For 12 crystals of three elements, the volume per atom and density were determined by calculation. The method was PBE and the code was VASP. The mean atomic mass is not a calculated quantity but follows directly from the chemical formula. As is usual for PBE, the computed volumes are slightly too large and the densities correspondingly slightly too low.

```
crystal           structure  volume per atom (Å³)  density (g/cm³)  mean atomic mass (u)
KZnBe3     cubic perovskite                 17.44             2.50                 26.30
YAl3N4                P-43m                 12.36             3.79                 28.23
LiNbO3                 R-3c                 10.83             4.53                 29.57
Al5Co3Ni2            P4/mmm                 11.83             6.02                 42.91
BePd3O4              P4/mmm                 11.48             7.09                 49.03
MgCd2O3               P-3m1                 12.47             6.59                 49.52
Al4NiPd3             P4/mmm                 13.99             7.21                 60.74
ZrTlF3                 P4bm                 17.24             6.79                 70.52
Ga5Sb2As3             I-4m2                 26.14             5.19                 81.69
Zn2CdTe3               R-3m                 31.27             5.54                104.33
TlBTe2               P4/mmm                 26.96             7.24                117.60
BiAsTe2                R-3m                 30.13             7.43                134.78
```

In broad terms, the mean atomic mass tends to be higher where the density is higher. BePd3O4 and Ga5Sb2As3 run counter to this tendency. The density of BePd3O4 (7.09 g/cm³) exceeds that of Ga5Sb2As3 (5.19 g/cm³), whereas the mean atomic mass of BePd3O4 (49.03 u) is lower than that of Ga5Sb2As3 (81.69 u). Ga5Sb2As3 has the heavier atoms yet the lower density, a result attributable to its volume per atom of 26.14 Å³, compared with 11.48 Å³ for BePd3O4. Comparing Al4NiPd3 with TlBTe2, the density is almost unchanged (7.21 g/cm³ and 7.24 g/cm³), yet the mean atomic mass separates them clearly, with 60.74 u and 117.60 u.